For 12 crystals of the Cu3Au type, the lattice parameter a and Debye temperature were calculated with SevenNet-0 in SevenNet, and the table gathers the results.

<table>
<tr><th>crystal</th><th>a (Å)</th><th>elastic Debye temperature (K)</th></tr>
<tr><td>MnCo3</td><td>3.4779</td><td>389</td></tr>
<tr><td>Co3Rh</td><td>3.5933</td><td>373</td></tr>
<tr><td>TiNi3</td><td>3.6069</td><td>404</td></tr>
<tr><td>Co3Pd</td><td>3.6447</td><td>351</td></tr>
<tr><td>Co3Au</td><td>3.7107</td><td>321</td></tr>
<tr><td>MnZn3</td><td>3.8084</td><td>221</td></tr>
<tr><td>Fe3Sn</td><td>3.8135</td><td>373</td></tr>
<tr><td>Pd3Pt</td><td>3.9572</td><td>247</td></tr>
<tr><td>PdPt3</td><td>3.9695</td><td>220</td></tr>
<tr><td>VAg3</td><td>4.1009</td><td>237</td></tr>
<tr><td>CrAu3</td><td>4.1173</td><td>66</td></tr>
<tr><td>ThSn3</td><td>4.7596</td><td>122</td></tr>
</table>

Across the table, Debye temperatures run from 66 K for CrAu3 to 404 K for TiNi3. Sorting the table by Debye temperature reveals a broad trend: crystals with a higher Debye temperature mostly have a smaller lattice parameter a. Fe3Sn and Co3Au do not fit the pattern. The Debye temperature of Fe3Sn, 373 K, is higher than that of Co3Au, 321 K, but its lattice parameter a is larger: 3.8135 Å versus 3.7107 Å. Averaged over the 4 crystals that contain cobalt, the Debye temperature comes to 358 K. For the others it is 236 K.